**Calculated Fermi velocity, density and volume per atom for crystals that contain strontium**

This entry recorded the Fermi velocity, density and volume per atom of 6 crystals that contain strontium. All values were calculated at the r2SCAN+D3(BJ) level with GPAW.

```
crystal           mean Fermi velocity (×10⁵ m/s)  density (g/cm³)  volume per atom (Å³)
SrTl (CsCl type)                            8.83            7.396                32.778
SrIn (CsCl type)                            8.52            5.161                32.565
SrHg (CsCl type)                            6.86            7.767                30.809
SrCd (CsCl type)                            6.39            5.177                32.082
SrMg (CsCl type)                            5.22            2.567                36.198
Sr2N (R-3m)                                 5.05            3.576                29.294
```

A higher density mostly went together with a higher Fermi velocity. The tendency did not hold for SrHg and SrTl. With a higher density (7.767 g/cm³ against 7.396 g/cm³), SrHg nevertheless had the lower Fermi velocity of the two (6.86 ×10⁵ m/s against 8.83 ×10⁵ m/s). For SrIn the density came to 5.161 g/cm³ and for SrCd to 5.177 g/cm³, almost the same, yet the Fermi velocity was 8.52 ×10⁵ m/s for SrIn and 6.39 ×10⁵ m/s for SrCd.